## Computed effective electron mass and band gap for crystals that contain tin

I computed the effective electron mass and band gap for 14 crystals that contain tin with GLLB-SC, using GPAW, and collect the results in the following table. I took the crystal structures from earlier relaxations with PBE. I did not calculate the mean atomic mass. It is fixed by the chemical formula alone.

| crystal | structure | mean atomic mass (u) | electron mass (mₑ) | band gap (eV) |
|---|---|---|---|---|
| Si2SnO6 | C222 | 30.1 | 0.71 | 6.2 |
| BaAg2SnS4 | I222 | 75.0 | 0.35 | 1.5 |
| Hf2GeSn3N8 | Pm | 64.1 | 0.25 | 2.0 |
| CaSnO3 | cubic perovskite | 41.4 | 0.26 | 3.5 |
| Ge2SnN4 | I-42d | 45.7 | 0.16 | 1.9 |
| Hf2SnN4 | Imma | 76.0 | 0.32 | 3.0 |
| Ge6Sn3Te3SeS5 | P31m | 78.6 | 0.27 | 0.8 |
| Si2GeSnO8 | P1 | 31.3 | 0.76 | 6.0 |
| SiSn3C4 | P-43m | 54.0 | 0.26 | 2.4 |
| Hf3SnO8 | P4/mmm | 65.2 | 0.46 | 3.6 |
| Rb2SnF6 | P-3 | 44.8 | 0.90 | 9.6 |
| CsSnBr3 | cubic perovskite | 98.3 | 0.19 | 1.4 |
| Ge6Sn3Te3Se2S4 | Cm | 81.2 | 0.21 | 0.8 |
| Cs2SnCl6 | Fm-3m | 66.4 | 0.86 | 5.0 |

The effective electron mass ranges from 0.16 mₑ for Ge2SnN4 up to 0.90 mₑ for Rb2SnF6. Crystals with a larger band gap mostly have a larger effective electron mass as well.

The tendency does not hold for CaSnO3 and BaAg2SnS4: although the band gap of CaSnO3 (3.5 eV) is larger than that of BaAg2SnS4 (1.5 eV), the effective electron mass of CaSnO3 (0.26 mₑ) is smaller than that of BaAg2SnS4 (0.35 mₑ). A further exception is Ge2SnN4 against Ge6Sn3Te3SeS5: Ge2SnN4 has the larger band gap (1.9 eV versus 0.8 eV), but its effective electron mass is smaller, at 0.16 mₑ compared with 0.27 mₑ. The mean effective electron mass is 0.24 mₑ among the 3 crystals that contain nitrogen and 0.48 mₑ among the others.